We calculated the density, volume per atom and formation energy of 12 crystals of three elements with PBEsol+D3(BJ)-ATM in the unnamed plane-wave code, and the results are listed below. Unlike the other columns, the mean atomic mass needs no calculation: it comes straight from the formula.

| crystal | structure | mean atomic mass (u) | density (g/cm³) | volume per atom (Å³) | formation energy (eV/atom) |
|---|---|---|---|---|---|
| Al3AsP2 | P3m1 | 36 | 2.904 | 20.8 | -0.4657 |
| Ga3AsP2 | P3m1 | 58 | 4.689 | 20.4 | -0.3375 |
| TiReS4 | P-6m2 | 60 | 6.002 | 16.7 | -0.9242 |
| TaMo3S8 | P-6m2 | 60 | 5.960 | 16.8 | -1.1150 |
| ReMo3S8 | P-6m2 | 61 | 6.184 | 16.3 | -0.9336 |
| Ga4SbP3 | P-43m | 62 | 4.768 | 21.5 | -0.2444 |
| Zr4Se3S5 | Cm | 64 | 4.880 | 21.6 | -1.5506 |
| Hf3SnO8 | P2 | 65 | 9.082 | 11.9 | -3.1013 |
| ReMoS4 | P-6m2 | 68 | 7.024 | 16.2 | -0.7775 |
| Hf3SnS8 | P2 | 76 | 6.011 | 21.0 | -1.3054 |
| In3AsP2 | P3m1 | 80 | 5.202 | 25.6 | -0.1446 |
| Hf4Se3S5 | Cm | 93 | 7.173 | 21.4 | -1.5530 |

On the whole, crystals with a higher formation energy have a lower density, though not every pair follows this. ReMoS4 goes against this: its formation energy is higher than that of Zr4Se3S5 (-0.7775 eV/atom against -1.5506 eV/atom), yet its density is higher (7.024 g/cm³ against 4.880 g/cm³). On average, the formation energy is -1.9866 eV/atom for the 3 crystals that contain hafnium and -0.7215 eV/atom for the rest. Looking down the formation energy column, the largest value belongs to In3AsP2 (-0.1446 eV/atom) and the smallest to Hf3SnO8 (-3.1013 eV/atom).